Table of minimum direct gaps for crystals of two elements

The minimum direct gaps reported here for 8 crystals of two elements are calculated values. I obtained them with r2SCAN+D3(BJ), as implemented in the unnamed code, and list them in the table. I took the crystal structures from earlier relaxations performed with PBEsol. I obtained the mean atomic mass from the chemical formula alone, not from the calculations.

| crystal | minimum direct gap (eV) | mean atomic mass (u) |
|---|---|---|
| Ge3N4 (Fd-3m) | 2.7 | 39.1 |
| Zr3N4 (Fd-3m) | 1.1 | 47.1 |
| ZnTe (zinc blende) | 1.9 | 96.5 |
| Sn3N4 (Fd-3m) | 0.9 | 58.9 |
| Ge3N4 (I-43d) | 2.4 | 39.1 |
| Ge3N4 (P6_3/m) | 2.6 | 39.1 |
| Si3N4 (Fd-3m) | 4.0 | 20.0 |
| Hf3N4 (Fd-3m) | 1.4 | 84.5 |

Of the crystals in the table, Si3N4 has the largest minimum direct gap, 4.0 eV, and Sn3N4 has the smallest, 0.9 eV. I observe a general tendency for the minimum direct gap to be smaller in crystals whose mean atomic mass is higher, with some exceptions. An exception is ZnTe: its mean atomic mass of 96.5 u is higher than that of Zr3N4 (47.1 u), but its minimum direct gap is larger, 1.9 eV compared with 1.1 eV. In the series Si3N4 4.0 eV, Ge3N4 (Fd-3m) 2.7 eV, Sn3N4 0.9 eV, where only one element changes down a group, the minimum direct gap falls at every step.